# Results for point defects in crystals that contain oxygen: maximum atomic spin moment and gap between filled and empty levels

Calculated maximum atomic spin moment and gap between filled and empty levels (method PBEsol, code Quantum ESPRESSO) are tabulated for 8 point defects in crystals that contain oxygen. Structure relaxation was done separately, with PBE, before these calculations.

| crystal | crystal structure | defect | max. spin moment of an atom (μB) | gap between filled and empty levels (eV) |
|---|---|---|---|---|
| HfO2 | P2_1/c | Hf vacancy, cell of 23 atoms | 0.75 | 0.000 |
| Y2TaNbO8 | P2 | Nb-on-Y antisite (site 2 of 2), cell of 24 atoms | 0.70 | 0.000 |
| YSc3O6 | R3 | Sc vacancy (site 1 of 3), cell of 39 atoms | 0.47 | 0.126 |
| Ta2O5 | Cmmm | Mo-doped, cell of 28 atoms | 0.38 | 0.378 |
| BaSr2MgGe2O8 | P-3m1 | P-doped, cell of 28 atoms | 0.30 | 0.000 |
| BPO4 | I-4 | B interstitial, cell of 31 atoms | 0.22 | 0.639 |
| SrWO4 | I4_1/amd | 25% V | 0.21 | 0.100 |
| LaScNb2O8 | I-4 | Cu interstitial, cell of 25 atoms | 0.19 | 0.000 |

Gap between filled and empty levels and maximum atomic spin moment show no consistent trend with respect to each other here.